## Table of mean nearest-neighbour distance, formation energy and density: crystals that contain nitrogen

Calculated values of mean nearest-neighbour distance, formation energy and density follow for 12 crystals that contain nitrogen. Method: PBE. Program: VASP.

| crystal | structure | mean nearest-neighbour distance (Å) | formation energy (eV/atom) | density (g/cm³) |
|---|---|---|---|---|
| Na6PN | P-6m2 | 2.6708 | 0.024 | 1.85 |
| Na4BrN | P-6m2 | 2.6517 | −0.145 | 2.24 |
| GaB4PN4 | R3m | 1.6370 | −0.422 | 4.04 |
| Al5GaIn2As6N2 | Cm | 2.2245 | −0.364 | 4.46 |
| AlIn3N4 | R3m | 2.0711 | −0.182 | 6.04 |
| VPb3N3 | Cmcm | 2.1260 | 0.224 | 8.86 |
| ZrHfTiN3 | P-6m2 | 2.2233 | −1.650 | 8.90 |
| TaV2CN2 | Amm2 | 2.1295 | −0.810 | 9.25 |
| Ta4N5 | I4/m | 2.1166 | −1.100 | 12.92 |
| TaN | P6_3/mmc | 2.2302 | −1.015 | 14.79 |
| HfTa5N6 | P-6m2 | 2.2154 | −1.162 | 14.84 |
| Ta2N | P6_3/mmc | 2.2364 | −0.684 | 15.29 |

A higher density tends to go with a lower formation energy, though not in every case. Ta2N and ZrHfTiN3 are an exception. The density of Ta2N, 15.29 g/cm³, exceeds that of ZrHfTiN3, 8.90 g/cm³, yet the formation energy of Ta2N is higher: −0.684 eV/atom against −1.650 eV/atom. A further exception is VPb3N3 against GaB4PN4. Its density is higher, 8.86 g/cm³ to 4.04 g/cm³, but its formation energy, 0.224 eV/atom, is higher than the −0.422 eV/atom of GaB4PN4. Of the crystals listed, VPb3N3 has the highest formation energy (0.224 eV/atom). The lowest belongs to ZrHfTiN3 (−1.650 eV/atom).